**Comparison of crystals of two elements by maximum atomic spin moment and volume per atom**

The table lists maximum atomic spin moment and volume per atom for 8 crystals of two elements, calculated with AM05 in Quantum ESPRESSO 7.5. The atomic mass column needs no calculation. Each value derives from the formula.

| crystal | structure | max. spin moment of an atom (μB) | volume per atom (Å³) | mean atomic mass (u) |
|---|---|---|---|---|
| CoPt | CsCl type | 1.970 | 12.992 | 127.01 |
| MnAu | CsCl type | 3.739 | 15.382 | 125.95 |
| FePd3 | Cu3Au type | 3.340 | 14.027 | 93.78 |
| NiPd | WC type | 0.869 | 12.745 | 82.56 |
| FeRh | CsCl type | 3.193 | 12.995 | 79.38 |
| MnZn | CsCl type | 2.695 | 12.558 | 60.16 |
| FeCo3 | Cu3Au type | 2.545 | 10.562 | 58.16 |
| NiO | zinc blende | 1.343 | 10.710 | 37.35 |

A higher mean atomic mass mostly goes with a larger volume per atom. Not every pair follows the rule. The mean atomic mass of CoPt is higher than that of FePd3, 127.01 u against 93.78 u, yet its volume per atom, 12.992 Å³, is smaller than that of FePd3, 14.027 Å³.